# Outward shift of the neighbours, defect formation energy and density of states near the Fermi level for a set of aluminium vacancies

This section reports outward shift of the neighbours, defect formation energy and density of states near the Fermi level of 20 aluminium vacancies, computed with PBE in Quantum ESPRESSO.

| crystal | crystal structure | defect | mean outward shift of neighbours (Å) | defect formation energy (eV) | DOS within 0.4 eV of the Fermi level (states/eV per atom) |
|---|---|---|---|---|---|
| Nb6AlSb | Pm-3 | Al vacancy, cell of 31 atoms | 0.03 | 4.3 | 1.14 |
| TiAl | WC type | Al vacancy, cell of 35 atoms | 0.01 | 1.9 | 1.13 |
| Zr10Al6O | P-31m | Al vacancy, cell of 33 atoms | -0.05 | 2.2 | 0.87 |
| TiAlNi2 | Heusler | Al vacancy, cell of 31 atoms | 0.00 | 3.2 | 0.81 |
| AlPtMo6 | Pm-3 | Al vacancy, cell of 31 atoms | -0.04 | 3.8 | 0.80 |
| Ti2NbAl5 | Pmm2 | Al vacancy (site 3 of 5), −3% biaxial strain in the (100) plane, cell of 31 atoms | -0.03 | 1.6 | 0.60 |
| Ti2AlN | P6_3/mmc | Al vacancy, cell of 31 atoms | -0.01 | 3.1 | 0.56 |
| BaAlGe | P-6m2 | Al vacancy, cell of 23 atoms | -0.10 | 0.9 | 0.55 |
| Al3Co | P4/mmm | Al vacancy (13-fold site), cell of 31 atoms | -0.03 | 1.6 | 0.52 |
| TiNbAlC | P-3m1 | Al vacancy, cell of 31 atoms | 0.00 | 3.1 | 0.47 |
| Nb2AlC | P6_3/mmc | Al vacancy, cell of 31 atoms | -0.01 | 3.2 | 0.47 |
| ZrAl3 | I4/mmm | Al vacancy (site 2 of 2), cell of 35 atoms | -0.01 | 2.4 | 0.46 |
| Al6NiRh2Ru3 | Immm | Al vacancy (next to 2 Ni, 2 Rh and 4 Ru), cell of 23 atoms | -0.04 | 3.8 | 0.45 |
| Al3Ni2 | P-3m1 | Al vacancy (11-fold site), cell of 29 atoms | -0.04 | 2.0 | 0.37 |
| NbAlRu2 | Heusler | Al vacancy, cell of 31 atoms | 0.00 | 4.5 | 0.37 |
| BaAlCdSi2 | P3m1 | Al vacancy, cell of 29 atoms | -0.79 | 0.3 | 0.36 |
| KLaAl8 | C2/m | Al vacancy (site 3 of 4), cell of 29 atoms | -0.17 | 0.8 | 0.34 |
| SrAl4 | I4/mmm | Al vacancy (4-fold site), cell of 24 atoms | -0.26 | 0.8 | 0.34 |
| AlCuPt2 | Pmmm | Al vacancy, +1% biaxial strain in the (100) plane, cell of 31 atoms | -0.01 | 3.0 | 0.33 |
| Al2Ga4PN5 | P3m1 | Al vacancy (site 2 of 2), cell of 35 atoms | 0.48 | 6.4 | 0.15 |

There is a tendency for the outward shift of the neighbours to be larger in crystals whose defect formation energy is higher, with some exceptions. The Al vacancy in AlPtMo6 and the Al vacancy in TiAl do not follow this tendency. The Al vacancy in AlPtMo6 has the higher defect formation energy (3.8 eV against 1.9 eV), but its outward shift of the neighbours (-0.04 Å) is smaller than that of the Al vacancy in TiAl (0.01 Å). In this table the outward shift of the neighbours is largest for the Al vacancy in Al2Ga4PN5 and smallest for the Al vacancy in BaAlCdSi2, with values of 0.48 Å and -0.79 Å. All defects are treated as neutral, with energies for atoms exchanged with the pure elements.